Calculated mean nearest-neighbour distance, maximum atomic spin moment and work function of films that contain titanium

Using the unnamed code with PBEsol, we calculated the mean nearest-neighbour distance, maximum atomic spin moment and work function of 18 films that contain titanium. The table summarizes the values.

| crystal | crystal structure | film | mean nearest-neighbour distance (Å) | max. spin moment of an atom (μB) | work function (eV) |
|---|---|---|---|---|---|
| TiAlAg2(110) | P4/mmm | 4.2 Å | 2.6598 | 0.98 | 4.305 |
| Ti2Co3Pt15(111) | – | 11 Å, Ti at the surface | 2.6812 | 2.04 | 5.371 |
| ZrTiAg(001) | – | 12 Å, Ti at the surface | 2.8520 | 1.21 | 3.993 |
| Ti2ZnIn4(100) | – | 10 Å, Zn at the surface | 2.8258 | 0.91 | 4.009 |
| Ti9N2O7(10-11) | – | 7 Å, N at the surface | 1.9396 | 0.08 | 3.784 |
| Ti2Ag3(001) | – | 10 Å, Ti at the surface | 2.8458 | 0.77 | 4.319 |
| TiNi2Si3(111) | – | 12 Å, Ti at the surface | 2.3179 | 0.12 | 3.367 |
| Ti2GaIn4(100) | – | 10 Å, Ga at the surface | 2.8144 | 0.68 | 3.954 |
| TiCr2S4(001) | C2/m | 10.6 Å | 2.3089 | 1.33 | 4.782 |
| TiCrCN(11-20) | R3m | 8.9 Å | 1.9138 | 1.28 | 3.859 |
| Ti3SeO5(110) | – | 10 Å, Se at the surface | 1.9798 | 0.22 | 5.491 |
| Ti3CrN4(010) | C2/m | 5.9 Å | 1.9661 | 1.86 | 3.697 |
| Ti8Mn4C3O3(110) | – | 7 Å, Mn at the surface | 2.0163 | 2.77 | 3.597 |
| Ti3Cr2N5(100) | C2/m | 4.2 Å | 1.8585 | 1.02 | 4.670 |
| Ti2Al3Co3(11-20) | R3m | 4.1 Å | 2.4088 | 1.83 | 3.940 |
| Ti3Al3Cu3Ir(11-20) | – | 8 Å, Ti at the surface | 2.4609 | 0.48 | 3.970 |
| Ti2In4Cd(100) | – | 10 Å, Cd at the surface | 2.8887 | 1.01 | 3.993 |
| Ti2CrN3(001) | Immm | 17.5 Å | 2.0335 | 1.80 | 3.417 |

- At the upper end of the maximum atomic spin moment values is Ti8Mn4C3O3(110), with 2.77 μB. At the lower end is Ti9N2O7(10-11), with 0.08 μB.
- No consistent pattern links the maximum atomic spin moment to the mean nearest-neighbour distance here.
- Two crystals with nearly equal maximum atomic spin moment are Ti3CrN4(010) (1.86 μB) and Ti2Al3Co3(11-20) (1.83 μB). Their mean nearest-neighbour distance still differs clearly: 1.9661 Å for Ti3CrN4(010), 2.4088 Å for Ti2Al3Co3(11-20).